### Minimum optical phonon frequency, volume per atom, elastic constant C13 and density of crystals of space group R-3

Values for minimum optical phonon frequency, volume per atom, elastic constant C13 and density of 10 crystals of space group R-3 come from MACE-MPA-0+D3(BJ) calculations run in MACE 0.3.16.

```
crystal    min. optical phonon at Γ (cm⁻¹)  volume per atom (Å³)  C13 (GPa)  density (g/cm³)
AlGaBi2O6                             72.8                  11.5      51.75              8.8
TaNbAg2O6                            −93.8                  12.3     136.35              7.9
LaTaSn2O6                            −70.7                  15.5      39.80              7.0
CaPbO3                                93.9                  14.5      72.38              6.8
LaMg2TaO6                             68.3                  12.9      85.11              6.0
Y2AlGaO6                              41.3                  10.7      96.17              5.8
Li2TaVO6                            −120.1                  10.0     100.75              5.7
Li2NbVO6                            −209.3                  10.1      97.51              4.2
YAl3O6                               149.5                  11.1      71.00              4.0
Li2ReCl6                              92.4                  22.1       4.03              3.4
```

TaNbAg2O6 has the highest elastic constant C13 (136.35 GPa), Li2ReCl6 the lowest (4.03 GPa). A larger volume per atom usually goes with a lower elastic constant C13. An exception: TaNbAg2O6 has a larger volume per atom than Y2AlGaO6 (12.3 Å³, 10.7 Å³), and still its elastic constant C13 is higher (136.35 GPa, 96.17 GPa).

A negative frequency in this table stands for an imaginary one, so the structure is not stable in this form.